## Values of density of states near the Fermi level and degree of spin polarisation near the Fermi level for crystals that contain iridium

For 9 crystals that contain iridium, the table gives the density of states near the Fermi level and degree of spin polarisation near the Fermi level as calculated with PBEsol in Quantum ESPRESSO. The calculations start from structures relaxed earlier with PBE.

| crystal | structure | DOS within 0.2 eV of the Fermi level (states/eV per atom) | degree of spin polarisation (%) |
|---|---|---|---|
| Co7Ir3 | P3m1 | 1.1 | 17 |
| Al5Co3Ir2 | P-6m2 | 1.1 | 1 |
| BaSrIrO4 | I4mm | 0.6 | 5 |
| Ba2LaIrO6 | R-3 | 0.4 | 92 |
| Fe2NiIr | P4/mmm | 1.1 | 57 |
| Co2NiIr | P4/mmm | 1.5 | 37 |
| Co3Ir | Pmm2 | 1.0 | 26 |
| Co2NiIr | Pmm2 | 1.0 | 34 |
| Co2NiIr | R-3m | 1.4 | 50 |

The degree of spin polarisation near the Fermi level ranges from 1 % for Al5Co3Ir2 to 92 % for Ba2LaIrO6. In this table, the density of states near the Fermi level and the degree of spin polarisation near the Fermi level show no clear connection.